Calculations with PBE in VASP give the mean nearest-neighbour distance, Drude plasma energy and product of resistivity and mean free path for each of the 8 crystals that contain aluminium in the table.

```
crystal      structure  mean nearest-neighbour distance (Å)  Drude plasma energy (eV)  resistivity × mean free path (×10⁻¹⁶ Ω m²)
TaAlCoRh          P4mm                                2.562                      5.15                                       9.266
TiAl2Rh           R-3m                                2.652                      4.46                                       9.038
Ti3AlC           Pm-3m                                2.263                      3.03                                      16.206
Al3NiCu2         P-3m1                                2.532                      6.56                                      12.266
Al2NiRh           P3m1                                2.463                      4.89                                       9.696
AlCuIr    half-Heusler                                2.468                      4.55                                      14.016
Al2CuAg        Heusler                                2.704                      8.07                                       7.748
LiAl2Ir        Heusler                                2.615                      7.02                                       8.545
```

The largest mean nearest-neighbour distance belongs to Al2CuAg, at 2.704 Å. The smallest mean nearest-neighbour distance belongs to Ti3AlC, at 2.263 Å. There is a general trend in the table. When the mean nearest-neighbour distance is larger, the product of resistivity and mean free path is in most cases smaller. Not every pair follows the tendency. TiAl2Rh has the larger mean nearest-neighbour distance (2.652 Å, compared with 2.615 Å for LiAl2Ir), yet its product of resistivity and mean free path is larger (9.038 ×10⁻¹⁶ Ω m², compared with 8.545 ×10⁻¹⁶ Ω m²). Al2NiRh and AlCuIr have nearly the same mean nearest-neighbour distance (2.463 Å and 2.468 Å), but clearly different values of product of resistivity and mean free path: 9.696 ×10⁻¹⁶ Ω m² and 14.016 ×10⁻¹⁶ Ω m².